# Calculated maximum atomic spin moment and band gap for crystals that contain ruthenium

This section reports calculated values of the maximum atomic spin moment and band gap for 9 crystals that contain ruthenium. All calculations were carried out in GPAW 26.7.0 at the HSE06@PBE level. Prior to these calculations, the structures had been relaxed with PBEsol.

| crystal | max. spin moment of an atom (μB) | band gap (eV) |
|---|---|---|
| Ba3LiRuO6 (R-3c) | 1.9 | 2.26 |
| Ba2LaRuO6 (P-1) | 2.0 | 2.15 |
| BaSrLaRuO6 (R3) | 2.0 | 2.22 |
| Ca2LaRuO6 (R-3) | 2.0 | 2.35 |
| KRuF6 (R-3m) | 2.1 | 3.55 |
| Na4IrRuO6 (C2) | 1.5 | 0.92 |
| Sr3LiRuO6 (R-3c) | 1.9 | 2.22 |
| Ca3LiRuO6 (R-3c) | 1.9 | 2.14 |
| Sr2LaRuO6 (R-3) | 2.0 | 2.26 |

In general, the maximum atomic spin moment is larger where the band gap is larger. A counterexample is provided by Ba3LiRuO6 and Ba2LaRuO6. The former has the larger band gap, 2.26 eV as opposed to 2.15 eV, but the smaller maximum atomic spin moment, 1.9 μB as opposed to 2.0 μB. The sequence Ca3LiRuO6 2.14 eV, Sr3LiRuO6 2.22 eV, Ba3LiRuO6 2.26 eV follows one element down its group while the other elements stay the same. Over this sequence the band gap goes up at each step.